### Computed Poisson's ratio, mean nearest-neighbour distance, effective hole mass and bulk modulus in crystals that contain carbon

Here you find 6 crystals that contain carbon with their Poisson's ratio, mean nearest-neighbour distance, effective hole mass and bulk modulus, all calculated with GFN1-xTB using tblite 0.8.0.

```
crystal     structure  Poisson's ratio  mean nearest-neighbour distance (Å)  hole mass (mₑ)  bulk modulus (GPa)
GeC7            P-43m             0.21                                1.647           0.467               383.5
GeSnC14          Amm2             0.23                                1.623           0.581               373.6
Si5SnC6            C2             0.24                                1.929           0.793               194.8
Si3Ge2PbC6       P31m             0.25                                1.958           0.869               174.9
Ge5PbC6          P3m1             0.24                                2.005           0.894               151.4
TiSi3C4         P-4m2             0.30                                1.920           1.224               184.8
```

Of all entries, Ge5PbC6 has the largest mean nearest-neighbour distance, at 2.005 Å, and GeSnC14 the smallest, at 1.623 Å. I see a tendency for bulk modulus and mean nearest-neighbour distance to move in opposite directions, with some exceptions. There are exceptions, such as GeC7 and GeSnC14: GeC7 has the higher bulk modulus (383.5 GPa against 373.6 GPa), yet its mean nearest-neighbour distance is larger (1.647 Å against 1.623 Å).